**Results for crystals of three elements: minimum direct gaps**

For 13 crystals of three elements, the minimum direct gaps were computed at the PBEsol0 level with VASP 6.6.1. The table gives the results. All crystals entered the calculations in structures previously relaxed with PBEsol. The mean atomic mass is not a result of the calculations. It follows directly from the formula.

| crystal | structure | mean atomic mass (u) | minimum direct gap (eV) |
|---|---|---|---|
| LiCoSe2 | R-3m | 55.95 | 2.4 |
| TaBiO4 | Cmmm | 75.65 | 3.5 |
| ScGaO3 | R32 | 32.54 | 6.4 |
| Ga4InN5 | I-4 | 46.37 | 3.1 |
| HfGeO4 | Cmmm | 52.52 | 4.0 |
| TiGeO4 | Cmmm | 30.75 | 3.6 |
| SrTiO3 | cubic perovskite | 36.70 | 4.3 |
| Ce2ZrO6 | P-3m1 | 51.94 | 4.2 |
| TiGeO4 | P-3m1 | 30.75 | 5.6 |
| ZnCdTe2 | P-4m2 | 108.25 | 2.3 |
| In4Sb3As | P-4m2 | 112.44 | 0.8 |
| TiZnCl6 | R-3 | 40.74 | 3.9 |
| SnSiO4 | Cmmm | 35.13 | 4.8 |

- At the top of the minimum direct gap range stands ScGaO3 with 6.4 eV. At the bottom stands In4Sb3As with 0.8 eV.
- Crystals with a larger minimum direct gap mostly have a lower mean atomic mass.
- Compare SrTiO3 and TiGeO4 (Cmmm): the minimum direct gap is 4.3 eV for SrTiO3 and 3.6 eV for TiGeO4 (Cmmm), while the mean atomic mass is 36.70 u and 30.75 u. Against the tendency, the mean atomic mass of SrTiO3 is higher.
- The mean minimum direct gap is 4.5 eV for the 8 crystals that contain oxygen and 2.5 eV for the remaining ones.